Crystals that contain nickel: formation energy and Poisson's ratio

The formation energy and Poisson's ratio given here for 7 crystals that contain nickel are computed values. They come from MACE-MPA-0 calculations carried out with MACE.

| crystal | formation energy (eV/atom) | Poisson's ratio |
|---|---|---|
| Al3NiRhIr (P3m1) | −0.8811 | 0.34 |
| NiPtSi (I-4m2) | −0.6074 | 0.37 |
| NiPdSi2 (Pmn2_1) | −0.4891 | 0.32 |
| ZrNi3Si3Ge (Pm) | −0.4263 | 0.36 |
| ZnNiSeS (Cm) | −0.4159 | 0.35 |
| In2Ni (I4/mcm) | −0.1403 | 0.29 |
| ZnInCdNi (P4mm) | 0.0600 | 0.42 |

The formation energy of ZnInCdNi is the highest in this set, at 0.0600 eV/atom. At the other end, Al3NiRhIr has a formation energy of −0.8811 eV/atom. The data give no sign of a systematic connection between Poisson's ratio and formation energy.